Lattice parameter a, formation energy and entropy at 298 K for crystals with the zinc-blende structure

The table lists the lattice parameter a, formation energy and entropy at 298 K of 9 crystals with the zinc-blende structure, calculated with PET-OMAD-S in UPET.

| crystal | a (Å) | formation energy (eV/atom) | entropy at 298 K (J/(K·mol of atoms)) |
|---|---|---|---|
| GaN | 4.499 | -0.6063 | 17 |
| BP | 4.519 | -0.4430 | 11 |
| TiN | 4.549 | -1.5834 | 16 |
| BeS | 4.840 | -1.1145 | 15 |
| GaP | 5.438 | -0.4029 | 27 |
| AlP | 5.471 | -0.5693 | 22 |
| GaAs | 5.664 | -0.3113 | 34 |
| CuI | 5.957 | -0.2479 | 45 |
| AlSb | 6.155 | -0.1182 | 33 |

- In most cases, the formation energy is higher where the lattice parameter a is larger.
- TiN has a larger lattice parameter a than GaN (4.549 Å against 4.499 Å). Its formation energy is nevertheless lower: -1.5834 eV/atom against -0.6063 eV/atom.
- The same holds for BeS against BP: lattice parameter a 4.840 Å against 4.519 Å, hence larger for BeS, while the formation energy of BeS (-1.1145 eV/atom) is lower than the -0.4430 eV/atom of BP.
- BP -0.4430 eV/atom, AlP -0.5693 eV/atom, GaP -0.4029 eV/atom: one element replaced down the group, the formation energy not monotonic.
- GaN and TiN have nearly the same lattice parameter a (4.499 Å and 4.549 Å) but clearly different formation energy (-0.6063 eV/atom and -1.5834 eV/atom).